## Calculated mean nearest-neighbour distance, layer spacing and minimum direct gap of sheets that contain sulfur

Below are the mean nearest-neighbour distance, layer spacing and minimum direct gap of 10 sheets that contain sulfur. All values come from calculations with vdW-DF-C09 in SIESTA.

| crystal | form | mean nearest-neighbour distance (Å) | layer spacing (Å) | minimum direct gap (eV) |
|---|---|---|---|---|
| GeS | 2 layers | 2.45 | 5.2199 | 1.4 |
| ZrHf2S6 | 2 layers | 2.54 | 5.7090 | 1.0 |
| Sn3Se2S4 | 2 layers | 2.63 | 5.8481 | 0.8 |
| SnSeS | 2 layers | 2.65 | 5.8490 | 0.7 |
| ZrSeS | 2 layers | 2.60 | 5.8986 | 1.1 |
| ZrHf2Se3S3 | 2 layers | 2.58 | 5.9338 | 0.7 |
| MoSeS | turned 180°, S over a hollow | 2.46 | 6.3076 | 1.1 |
| GaS | 3 layers | 2.36 | 7.6805 | 1.9 |
| InS | 4 layers | 2.55 | 8.0548 | 1.1 |
| YBi2SbS6 | 2 layers | 2.70 | 9.0093 | 1.0 |

Among these crystals, YBi2SbS6 has the largest layer spacing, at 9.0093 Å, while GeS has the smallest, at 5.2199 Å. Across this set, the layer spacing does not follow the mean nearest-neighbour distance in any clear way. On average, the layer spacing is 5.9674 Å for the 5 crystals that contain selenium and 7.1347 Å for the rest. With a mean nearest-neighbour distance of 2.54 Å for ZrHf2S6 and 2.55 Å for InS, the two are almost alike in this respect, while their layer spacings of 5.7090 Å and 8.0548 Å differ clearly.